Below are the formation energy, density and volume per atom of 19 crystals that contain titanium, each calculated with SevenNet-l3i5 using SevenNet.

| crystal | structure | formation energy (eV/atom) | density (g/cm³) | volume per atom (Å³) |
|---|---|---|---|---|
| TiTaN2 | P4/mmm | -1.3662 | 10.39 | 10.26 |
| TiWN2 | P-6 | -0.8464 | 9.94 | 10.85 |
| TiIr3O8 | C2/m | -1.3070 | 9.49 | 10.97 |
| Hf3Ti5N8 | Pmmm | -1.7530 | 8.75 | 10.52 |
| Ti3Ta3Si2C4 | P3m1 | -0.7626 | 8.70 | 12.57 |
| ZrTiMo2N4 | P4mm | -0.9034 | 7.56 | 10.63 |
| TiCo | CsCl type | -0.4369 | 6.72 | 13.20 |
| TiV2MoN4 | P3m1 | -1.0247 | 6.56 | 9.55 |
| Ti2GePbO6 | P4/mmm | -2.1226 | 6.46 | 12.13 |
| La2TiZnO6 | R-3 | -2.9706 | 6.41 | 12.62 |
| LaTiTaO6 | P312 | -3.1957 | 6.20 | 13.80 |
| ZrTiO2 | P-6 | -2.4925 | 6.15 | 11.54 |
| Ti3In | P6_3/mmc | -0.1747 | 5.91 | 18.17 |
| Zr3TiO8 | I4/mmm | -3.1250 | 5.71 | 10.90 |
| RbLaTi2O6 | P4/mmm | -3.0069 | 5.54 | 12.46 |
| TiSn3O8 | C222 | -1.9248 | 5.41 | 13.62 |
| ZrTiGe2O8 | C222 | -2.3044 | 4.68 | 12.20 |
| TiSi3SnC3 | P3m1 | 0.3479 | 4.17 | 14.30 |
| TiSi3O8 | P3m1 | -2.8253 | 1.89 | 19.01 |

As a rule, the volume per atom is smaller where the density is higher, with some exceptions. TiCo and Zr3TiO8 do not fit the tendency. With 6.72 g/cm³ against 5.71 g/cm³, TiCo has the higher density, while its volume per atom of 13.20 Å³ is larger than the 10.90 Å³ of Zr3TiO8. TiCo is the denser crystal despite its larger volume per atom. The reason is its mean atomic mass, 53.4 u compared with 37.5 u for Zr3TiO8, which more than offsets the extra volume. Likewise, LaTiTaO6 and ZrTiGe2O8 do not follow the pattern. The higher density belongs to LaTiTaO6 (6.20 g/cm³ vs. 4.68 g/cm³ for ZrTiGe2O8), while the volume per atom of LaTiTaO6, 13.80 Å³, is larger than that of ZrTiGe2O8, 12.20 Å³. Although LaTiTaO6 has the larger volume per atom, it is denser than ZrTiGe2O8 because its atoms are heavier on average: 51.5 u against 34.4 u. Density is mean atomic mass over volume per atom, so this accounts for the difference. Averaged over the 3 crystals that contain silicon, the volume per atom is 15.29 Å³, against 12.09 Å³ for the rest. Whether each crystal here can actually be made is beyond what these calculations show. Some exist only on paper.